Calculated band gap on the k-point mesh and net spin moment per atom for crystals that contain sodium

The table below gives the band gap on the k-point mesh and net spin moment per atom of 6 crystals that contain sodium, calculated with r2SCAN in VASP. Keep in mind that the structures were not relaxed with the same method: the relaxation was done with PBE+U. Gaps under 0.1 eV are given as zero. One column is not a result of the calculations at all: the mean atomic mass is given by the formula.

```
crystal       structure  mean atomic mass (u)  gap on the k-point mesh (eV)  net moment per atom (μB)
Na4V2NiO6          C2/m                 26.81                          0.70                      0.00
NaNbVO4              C2                 32.98                          0.31                      0.21
Na2Nb4Co2O13       C2/m                 35.40                          1.18                      0.29
Na3NiF6          P2_1/c                 24.17                          1.08                      0.30
Na3Cr2BiO6         C2/m                 39.83                          1.37                      0.50
Na2Mn3SbO8         P31c                 32.90                          1.29                      0.86
```

You will see that band gap on the k-point mesh and net spin moment per atom tend to rise together: where the band gap on the k-point mesh is larger, the net spin moment per atom is mostly larger as well. The tendency does not hold everywhere. Take Na4V2NiO6 and NaNbVO4: Na4V2NiO6 has the larger band gap on the k-point mesh, 0.70 eV against 0.31 eV, but its net spin moment per atom of 0.00 μB is smaller than the 0.21 μB of NaNbVO4. The net spin moment per atom runs from 0.00 μB for Na4V2NiO6 up to 0.86 μB for Na2Mn3SbO8.

Not every crystal in this list is necessarily one that can be made. Calculations like these do not decide that, and some of the crystals exist only on paper.